The surface energy, mean nearest-neighbour distance and band gap given below were computed for 7 films with (100) faces that contain aluminium at the r2SCAN+D3(BJ)-ATM level, with the unnamed code used for all runs.

```json
[
  {"crystal": "TiAl2(100)", "crystal structure": "Cmmm", "film": "7.8 Å", "surface energy (J/m²)": 2.10, "mean nearest-neighbour distance (Å)": 2.7354, "band gap (eV)": 0.00},
  {"crystal": "SrAlGaSe4(100)", "crystal structure": "P4/nbm", "film": "7.7 Å", "surface energy (J/m²)": 0.34, "mean nearest-neighbour distance (Å)": 2.5067, "band gap (eV)": 2.90},
  {"crystal": "AlCu8(100)", "crystal structure": "I4/mmm", "film": "7.6 Å", "surface energy (J/m²)": 2.04, "mean nearest-neighbour distance (Å)": 2.4699, "band gap (eV)": 0.00},
  {"crystal": "AlGa2As3(100)", "crystal structure": "Imm2", "film": "8.0 Å", "surface energy (J/m²)": 0.87, "mean nearest-neighbour distance (Å)": 2.4266, "band gap (eV)": 1.35},
  {"crystal": "Al2GaInN4(100)", "crystal structure": "I-4", "film": "6.8 Å", "surface energy (J/m²)": 3.06, "mean nearest-neighbour distance (Å)": 1.8578, "band gap (eV)": 0.44},
  {"crystal": "ZnAlNO(100)", "crystal structure": "Pca2_1", "film": "13.7 Å", "surface energy (J/m²)": 1.90, "mean nearest-neighbour distance (Å)": 1.8340, "band gap (eV)": 2.18},
  {"crystal": "Al2O3(100)", "crystal structure": "C2/m", "film": "17.4 Å", "surface energy (J/m²)": 0.96, "mean nearest-neighbour distance (Å)": 1.7807, "band gap (eV)": 5.27}
]
```

Where a crystal has a larger band gap than another, its surface energy is in most cases lower. A counterexample is given by Al2GaInN4(100) and AlCu8(100). Although Al2GaInN4(100) has the larger band gap (0.44 eV against 0.00 eV), a higher surface energy is obtained for it (3.06 J/m² against 2.04 J/m²).